**Table of elastic constant C11, Young's modulus and elastic constant C12 for crystals that contain tellurium**

Calculations with MACE-MPA-0 in MACE gave elastic constant C11, Young's modulus and elastic constant C12 for 9 crystals that contain tellurium. The table collects the results. Not every crystal listed here is known to be makeable. Some exist only as calculated structures.

| crystal | structure | C11 (GPa) | Young's modulus (GPa) | C12 (GPa) |
|---|---|---|---|---|
| BeTe | wurtzite | 115.46 | 90.79 | 44.0 |
| Zn4TeSe3 | P-43m | 72.01 | 61.72 | 43.0 |
| Zn3TeSeS | P3m1 | 85.44 | 58.85 | 34.6 |
| Be4TeS7 | F-43m | 70.99 | 58.76 | 35.3 |
| GdTlTeSe | R3m | 56.84 | 44.81 | 13.1 |
| Hg2Sn2Te3Se | P4/mmm | 63.03 | 40.82 | 35.7 |
| MgCdTe2 | P-3m1 | 71.10 | 38.03 | 40.4 |
| MgTe | wurtzite | 50.29 | 32.57 | 28.0 |
| GeBiSbTe4 | R3m | 54.76 | 23.73 | 28.0 |

In most pairs of crystals, the one with the higher elastic constant C12 also has the higher elastic constant C11. Compare Hg2Sn2Te3Se with Zn3TeSeS. The elastic constant C12 of Hg2Sn2Te3Se is higher: 35.7 GPa against 34.6 GPa. The elastic constant C11 of Hg2Sn2Te3Se is lower: 63.03 GPa against 85.44 GPa. At 44.0 GPa, BeTe has the highest elastic constant C12 in the table. At the other end stands GdTlTeSe, with 13.1 GPa.